For 21 crystals of space group Amm2, the minimum optical phonon frequency, shear modulus and mean nearest-neighbour distance come from calculations with PBE in VASP. The table collects them.

```
crystal      min. optical phonon at Γ (cm⁻¹)  shear modulus (GPa)  mean nearest-neighbour distance (Å)
ScNbSn2O6                              64.49                 27.9                                2.000
Al4SbAs3                               56.38                 36.2                                2.510
Al4BiP3                                39.46                 37.0                                2.433
NbInPb2O6                              47.41                 23.6                                2.049
Ba2InBi                                41.20                 13.4                                3.431
Pd5PtSi3                               45.91                 53.0                                2.470
Zr3Ru2WSi3                            121.31                107.1                                2.589
Ta2WCN2                               146.42                182.3                                2.072
Al4Sb3As                               51.07                 30.8                                2.599
Zr3TiN2                                56.43                 92.1                                2.190
MgCd2HgS4                              29.64                 17.3                                2.524
Ga3InSb2As2                            35.40                 28.7                                2.595
AlB3SbP3                               69.07                 58.5                                2.084
In4SbAsP2                              33.91                 25.1                                2.641
ZnBe3O4                               109.70                 79.8                                1.669
TaNbN2                                167.26                230.5                                2.205
ScNbGe2O6                              87.64                 26.3                                1.928
TaW2CN2                               176.37                234.0                                2.207
AlIn3Sb2P2                             35.03                 25.3                                2.595
CdHg3SeS3                              21.38                 15.3                                2.599
Ag4SeS                                 31.20                  7.8                                2.482
```

Crystals with a higher shear modulus mostly have a higher minimum optical phonon frequency as well. An exception to the trend: Pd5PtSi3 has a higher shear modulus than ScNbGe2O6 (53.0 GPa against 26.3 GPa), but a lower minimum optical phonon frequency (45.91 cm⁻¹ against 87.64 cm⁻¹). The mean minimum optical phonon frequency is 163.35 cm⁻¹ for the 3 crystals that contain tantalum, and 54.26 cm⁻¹ for the others. The minimum optical phonon frequency ranges from 21.38 cm⁻¹ for CdHg3SeS3 to 176.37 cm⁻¹ for TaW2CN2.